We use FLEUR MaX-R8.1 to calculate, with LDA, the minimum direct gaps of 16 crystals of space group P-4m2. The table collects the results. The structures come from an earlier relaxation with PBEsol. The formula gives the mean atomic mass directly, independent of the calculations.

```
crystal,minimum direct gap (eV),mean atomic mass (u)
NaLiHgTe2,0.24,97.14
Cd2TeS,0.33,96.12
InAlSb2,0.34,96.33
AlBAs2,0.60,46.91
Zn3CdSe4,0.79,78.05
Zn2TeS,0.82,72.60
CdPbTe2,1.08,143.70
CdZnS2,1.24,60.48
Mg3HgS4,1.67,50.22
LuNbO4,1.97,55.31
LaNbO4,2.01,49.30
HfTiO4,2.37,48.39
Mg2SeS,2.61,39.91
ScGaN2,2.78,35.67
ScTaO4,2.88,48.32
AlBN2,2.96,16.45
```

The minimum direct gap and the mean atomic mass mostly move in opposite directions in this table. Compare LuNbO4 and AlBAs2. The minimum direct gap of LuNbO4 is larger, 1.97 eV against 0.60 eV, but its mean atomic mass is higher: 55.31 u against 46.91 u. Another exception appears when we compare CdPbTe2 with Cd2TeS. Although CdPbTe2 shows the larger minimum direct gap (1.08 eV against 0.33 eV for Cd2TeS), its mean atomic mass is higher, with 143.70 u against 96.12 u.